## Progress table: formation energy and volume per atom of crystals that contain sodium

So far I have finished 7 crystals that contain sodium. The table shows their formation energy and volume per atom, all calculated with PET-MAD-S 1.6 in UPET.

```
crystal            formation energy (eV/atom)  volume per atom (Å³)
K2Na3Cl5 (I4/mmm)                      -2.133                  26.0
NaLiICl (P4/mmm)                       -1.762                  25.1
Na3BiSbCl9 (P3m1)                      -1.420                  34.0
Na3Bi (Fm-3m)                          -0.492                  27.4
Na2Au (I4/mcm)                         -0.275                  24.8
Rb3NaH4 (Fmm2)                         -0.203                  23.9
NaLi5 (P-3m1)                           0.027                  24.0
```

Of the crystals in the table, Na3BiSbCl9 has the largest volume per atom (34.0 Å³) and Rb3NaH4 the smallest volume per atom (23.9 Å³). On the whole, a lower formation energy is mostly found in the crystals whose volume per atom is larger.

The trend fails for Na3BiSbCl9 and K2Na3Cl5. Na3BiSbCl9 leads in volume per atom, 34.0 Å³ to 26.0 Å³, and yet its formation energy of -1.420 eV/atom is higher than the -2.133 eV/atom of K2Na3Cl5. Na3Bi and NaLiICl break the tendency as well. In my results Na3Bi has the larger volume per atom, 27.4 Å³ against 25.1 Å³ for NaLiICl, while its formation energy of -0.492 eV/atom is higher than the -1.762 eV/atom I obtained for NaLiICl.